Table of Poisson's ratio, formation energy and elastic constant C33 for crystals of four elements

The 7 crystals of four elements in this table are compared by Poisson's ratio, formation energy and elastic constant C33. The calculations used PET-MAD-S 1.6 and were run in UPET 0.3.1.

| crystal | structure | Poisson's ratio | formation energy (eV/atom) | C33 (GPa) |
|---|---|---|---|---|
| LaCd2Ru2B | P4/mmm | 0.312 | −0.197 | 179.07 |
| Cu2HgPbS4 | I-42m | 0.356 | −0.310 | 82.43 |
| Ga8Sb3As2P3 | P3m1 | 0.245 | −0.323 | 142.42 |
| Ca3Hf3Ge2C2 | P-4m2 | 0.231 | −0.349 | 197.46 |
| HfMoSiN | R3m | 0.323 | −0.604 | 338.88 |
| ZrVCN | P4/mmm | 0.259 | −0.995 | 669.56 |
| Zr2Hf2AsC3 | R-3m | 0.213 | −1.131 | 334.78 |

As a rule, a higher elastic constant C33 goes with a lower formation energy, though not in every case. Compare LaCd2Ru2B (elastic constant C33 179.07 GPa, formation energy −0.197 eV/atom) with Cu2HgPbS4 (elastic constant C33 82.43 GPa, formation energy −0.310 eV/atom). The elastic constant C33 is higher for LaCd2Ru2B, but the formation energy is higher, contrary to the tendency. Of the crystals listed, LaCd2Ru2B has the highest formation energy, −0.197 eV/atom, and Zr2Hf2AsC3 has the lowest, −1.131 eV/atom. Similar elastic constants C33 do not imply similar formation energies. HfMoSiN has an elastic constant C33 of 338.88 GPa and Zr2Hf2AsC3 one of 334.78 GPa, yet their formation energies are −0.604 eV/atom and −1.131 eV/atom. The 3 crystals that contain carbon have a mean formation energy of −0.825 eV/atom. For the others the mean is −0.358 eV/atom.